The table lists the maximum gap near the Fermi level and distance to the site's neighbours of 10 point defects in crystals that contain aluminium, which I calculated with r2SCAN in the unnamed code.

```
crystal	crystal structure	defect	max. gap near the Fermi level (eV)	mean distance to neighbours (Å)
AlAgTe2	I-42d	Hg-doped, cell of 32 atoms	1.5	2.814
AlGa2N3	P3m1	Sn-doped, cell of 48 atoms	2.5	2.080
Al3BN4	Cmc2_1	Zn-doped, cell of 48 atoms	4.0	1.968
AlP	zinc blende	3.7% Br	1.9	2.726
Al4Bi2O9	Pbam	Se-doped, cell of 30 atoms	2.4	2.462
Al2InN3	Cm	C-doped, cell of 36 atoms	0.9	2.016
AlAgHg2S4	I-42m	Cd-doped, cell of 40 atoms	0.8	2.575
AlGa5N6	P3m1	Cd-doped, cell of 48 atoms	2.2	2.148
Zn2AlCuS4	I-42m	Ge-doped, cell of 40 atoms	0.8	2.418
Al3BAs4	P3m1	C-doped, cell of 32 atoms	0.6	1.988
```

At the top of the range in distance to the site's neighbours is Hg-doped AlAgTe2 with 2.814 Å, at the bottom Zn-doped Al3BN4 with 1.968 Å. I find no clear link between the distance to the site's neighbours and the maximum gap near the Fermi level in this set. For Zn-doped Al3BN4 the distance to the site's neighbours is 1.968 Å and the maximum gap near the Fermi level 4.0 eV. For C-doped Al3BAs4 the distance to the site's neighbours is similar at 1.988 Å, but the maximum gap near the Fermi level is clearly different at 0.6 eV.